## Films that contain tellurium: band gap, ionisation energy and electron affinity

Below you will find 10 films that contain tellurium. Their band gap, ionisation energy and electron affinity were computed with PBEsol in CP2K 2026.2. The crystal structures had been relaxed with r2SCAN before these calculations.

\begin{tabular}{lrrrrr}
\hline
crystal & crystal structure & film & band gap (eV) & ionisation energy (eV) & electron affinity (eV) \\
\hline
BaTeO3(001) & P2\_1/m & 20.3 Å & 2.6 & 5.039 & 2.43 \\
MgZnTe2(11-20) & P3m1 & 6.6 Å & 2.3 & 5.613 & 3.33 \\
Zn3TeSeS(100) & Imm2 & 8.1 Å & 1.4 & 5.250 & 3.81 \\
CdTe(10-10) & wurtzite & 7.9 Å & 1.4 & 5.314 & 3.92 \\
SnPbTeSe(11-20) & R3m & 4.4 Å & 1.1 & 4.652 & 3.58 \\
BaMo3Te3(0001) & P6\_3/m & 4.6 Å & 0.9 & 4.673 & 3.82 \\
CdPb4Te5(110) & I4/m & 14.2 Å & 0.7 & 4.532 & 3.87 \\
Ge2Sb2Te5(010) & Cm & 12.0 Å & 0.5 & 4.664 & 4.15 \\
Pb6Te5Se(10-10) & P-3m1 & 3.9 Å & 0.4 & 4.473 & 4.05 \\
ZnCd2Hg3Te3S3(010) & Cm & 19.5 Å & 0.1 & 5.118 & 4.97 \\
\hline
\end{tabular}

The largest band gap in the table belongs to BaTeO3(001) (2.6 eV). The smallest band gap belongs to ZnCd2Hg3Te3S3(010) (0.1 eV). Crystals with a larger electron affinity tend to have a smaller band gap, though not in every case. An example that breaks the pattern: CdTe(10-10) (electron affinity 3.92 eV, band gap 1.4 eV) and BaMo3Te3(0001) (electron affinity 3.82 eV, band gap 0.9 eV). Although the electron affinity of CdTe(10-10) is larger, its band gap is larger.